Crystals of two elements compared by density of states near the Fermi level and net spin moment per atom

For 12 crystals of two elements, the density of states near the Fermi level and net spin moment per atom were calculated with r2SCAN, using GPAW, and the results are collected in the following table. The crystal structures had been relaxed beforehand with PBEsol.

| crystal | structure | DOS within 0.2 eV of the Fermi level (states/eV per atom) | net moment per atom (μB) |
|---|---|---|---|
| MnO | rock salt | 0.24 | 2.46 |
| GaFe3 | Cu3Au type | 0.36 | 1.80 |
| MnAs | NiAs type | 0.47 | 1.53 |
| Mn3N2 | I4/mmm | 0.61 | 1.72 |
| FeCo | P4/nmm | 0.65 | 2.21 |
| Co5Cu3 | R-3m | 0.70 | 1.14 |
| MnPd5 | Cmmm | 0.79 | 0.90 |
| MnPt5 | Cmmm | 0.80 | 0.84 |
| TaCo2 | cubic Laves | 0.87 | 0.99 |
| Co2Ir | CdI2 type | 1.01 | 1.44 |
| FeSi | rock salt | 1.02 | 1.00 |
| Ce2O3 | P-3m1 | 1.87 | 0.39 |

Within this set, the largest net spin moment per atom belongs to MnO (2.46 μB), while the smallest net spin moment per atom is found for Ce2O3 (0.39 μB). As a rule, though with some exceptions, the crystals with a higher density of states near the Fermi level are those with a smaller net spin moment per atom. One departure concerns Co2Ir and MnPd5. With a density of states near the Fermi level of 1.01 states/eV per atom, Co2Ir exceeds MnPd5 (0.79 states/eV per atom), while its net spin moment per atom, at 1.44 μB, is larger than that of MnPd5, at 0.90 μB.